Crystals of space group Cmmm and their bulk moduli

We use LAMMPS 22 Jul 2025 with EAM to calculate the bulk moduli of 10 crystals of space group Cmmm. The table shows the results. We do not calculate the mean atomic mass. We take it from the formula of each crystal.

```
crystal    bulk modulus (GPa)  mean atomic mass (u)
Al14NiPt                 75.8                    39
Fe5Co3Ni2               140.9                    57
FeCo                    187.8                    57
CoNi2Pd                 161.0                    71
Ni5Pd2Pt                179.8                    88
Fe2NiPt                 171.9                    91
Co2NiPt                 195.3                    93
ZrTa                    148.0                   136
TiPt2                   200.0                   146
Ta5Mo                   202.3                   167
```

Most crystals follow one pattern here: the higher the bulk modulus, the higher the mean atomic mass. FeCo does not follow this trend. Its bulk modulus is higher than that of ZrTa (187.8 GPa against 148.0 GPa), but its mean atomic mass is lower (57 u against 136 u).